**Crystals of space group P-3m1 and their bulk modulus, elastic constant C33 and electronic permittivity**

The table holds calculated bulk modulus, elastic constant C33 and electronic permittivity. It covers 10 crystals of space group P-3m1. The calculations used PBEsol in VASP.

| crystal | bulk modulus (GPa) | C33 (GPa) | electronic relative permittivity |
|---|---|---|---|
| KTlCl2 | 20.4 | 38 | 3.3 |
| Sr2CaTe3 | 37.1 | 59 | 6.5 |
| Li2CuBr3 | 37.3 | 61 | 4.6 |
| Ba3SeS2 | 44.4 | 67 | 5.2 |
| Y2S3 | 72.6 | 85 | 7.5 |
| Lu2YF9 | 93.6 | 324 | 2.4 |
| La2O3 | 124.1 | 134 | 4.9 |
| ScAlCu2O4 | 159.8 | 476 | 5.9 |
| AlGaAg2O4 | 163.0 | 468 | 6.1 |
| Th2ZrO6 | 211.4 | 312 | 5.3 |

There is a positive tendency. Where the elastic constant C33 is higher, the bulk modulus is mostly higher too. Not every pair fits. For ScAlCu2O4 the elastic constant C33 is 476 GPa and the bulk modulus is 159.8 GPa. For Th2ZrO6 they are 312 GPa and 211.4 GPa. The bulk modulus of ScAlCu2O4 is lower, although its elastic constant C33 is higher.